## Maximum atomic spin moment and band gap for a set of single layers

Each row holds one of 9 single layers, together with its maximum atomic spin moment and band gap. The values come from HSE06 calculations run in VASP 6.6.1. Before these calculations, the crystal structures had been relaxed with r2SCAN.

```json
[
  {"crystal": "CuF2", "max. spin moment of an atom (μB)": 0.8, "band gap (eV)": 4.9},
  {"crystal": "TiF3", "max. spin moment of an atom (μB)": 0.9, "band gap (eV)": 2.9},
  {"crystal": "NiBr2", "max. spin moment of an atom (μB)": 1.6, "band gap (eV)": 3.3},
  {"crystal": "Cr2Br3Cl3", "max. spin moment of an atom (μB)": 3.0, "band gap (eV)": 3.4},
  {"crystal": "Cr2AsPS8", "max. spin moment of an atom (μB)": 3.0, "band gap (eV)": 1.8},
  {"crystal": "CrPS4", "max. spin moment of an atom (μB)": 3.0, "band gap (eV)": 2.4},
  {"crystal": "Cr2IBr3Cl2", "max. spin moment of an atom (μB)": 3.1, "band gap (eV)": 3.0},
  {"crystal": "Cr2I3Br3", "max. spin moment of an atom (μB)": 3.1, "band gap (eV)": 2.3},
  {"crystal": "MnBrO", "max. spin moment of an atom (μB)": 4.0, "band gap (eV)": 0.0}
]
```

Crystals with a larger maximum atomic spin moment mostly have a smaller band gap, though not every pair follows this. Not every pair follows this. Cr2Br3Cl3 has a larger maximum atomic spin moment than TiF3, 3.0 μB against 0.9 μB, yet its band gap is larger: 3.4 eV against 2.9 eV. With a maximum atomic spin moment of 3.1 μB against 3.0 μB for Cr2AsPS8, Cr2IBr3Cl2 has the larger maximum atomic spin moment of the two. Here too the tendency fails, since the band gap of Cr2IBr3Cl2 (3.0 eV) is larger than that of Cr2AsPS8 (1.8 eV).